Volume per atom and density of crystals that contain cobalt, computed values

Listed here are 7 crystals that contain cobalt together with their volume per atom and density, which were computed with SevenNet-0 using SevenNet 0.13.0. The mean atomic mass listed in the table is not a result of the calculations but follows directly from the chemical formula.

| crystal | structure | mean atomic mass (u) | volume per atom (Å³) | density (g/cm³) |
|---|---|---|---|---|
| CoPdPt6Si8 | Pm | 98 | 14.89 | 10.879 |
| Co5Ir | Amm2 | 81 | 11.44 | 11.777 |
| Fe3Co2Pt | P4/mmm | 80 | 12.18 | 10.920 |
| Li2VCoS4 | C2/m | 31 | 14.93 | 3.503 |
| Ce2ZrCoO6 | Fm-3m | 53 | 12.98 | 6.734 |
| K3CoF6 | Fm-3m | 29 | 16.79 | 2.869 |
| CoGe | C2/m | 66 | 13.29 | 8.217 |

In general, a higher density goes along with a smaller volume per atom in this set. The tendency does not hold for every pair. CoPdPt6Si8 has the higher density (10.879 g/cm³ against 6.734 g/cm³ for Ce2ZrCoO6), yet its volume per atom of 14.89 Å³ is larger than that of Ce2ZrCoO6, at 12.98 Å³.

With a mean atomic mass of 98 u, against 53 u for Ce2ZrCoO6, CoPdPt6Si8 ends up denser even though each of its atoms occupies more volume. Density equals mean atomic mass divided by volume per atom, and here the mass wins. The volume per atom is largest for K3CoF6, at 16.79 Å³, and smallest for Co5Ir, at 11.44 Å³.